## Computed distance to the site's neighbours and substitution energy for lead-doped crystals

The table lists the distance to the site's neighbours and substitution energy of 10 lead-doped crystals. All values come from calculations with PBE in GPAW 26.7.0.

\begin{tabular}{lrrrr}
\hline
crystal & crystal structure & defect & mean distance to neighbours (Å) & substitution energy (eV) \\
\hline
SrTiO3 & cubic perovskite & Pb-doped, cell of 35 atoms & 2.812 & 4.322 \\
NaBiTe2 & R-3m & Pb-doped, cell of 28 atoms & 3.233 & 0.399 \\
LiInSn & half-Heusler & Pb-doped, cell of 24 atoms & 3.041 & 0.622 \\
Ti5C2N3 & C2/m & Pb-doped, cell of 30 atoms & 2.291 & 9.111 \\
PdIrGe & P4/nmm & Pb-doped, cell of 24 atoms & 2.718 & 1.557 \\
SiSnC2 & P3m1 & Pb-doped, cell of 36 atoms & 2.213 & 1.672 \\
GaInS3 & Cm & Pb-doped, cell of 30 atoms & 2.663 & 1.478 \\
GaCd2CuSe4 & I-42m & Pb-doped, cell of 32 atoms & 2.814 & 1.115 \\
SiGe & R3m & Pb-doped, cell of 42 atoms & 2.636 & 1.147 \\
YAl2 & cubic Laves & Pb-doped, cell of 24 atoms & 2.935 & 0.801 \\
\hline
\end{tabular}

A larger distance to the site's neighbours generally goes along with a lower substitution energy in this table, although the trend is not strict. Compared with Pb-doped SiGe, Pb-doped SrTiO3 has a larger distance to the site's neighbours (2.812 Å against 2.636 Å) and still a substitution energy that is higher (4.322 eV against 1.147 eV). No crystal here exceeds Pb-doped Ti5C2N3 in substitution energy (9.111 eV), and none falls below Pb-doped NaBiTe2 (0.399 eV).

The defect energies apply to neutral defects, with atoms exchanged with the pure elements.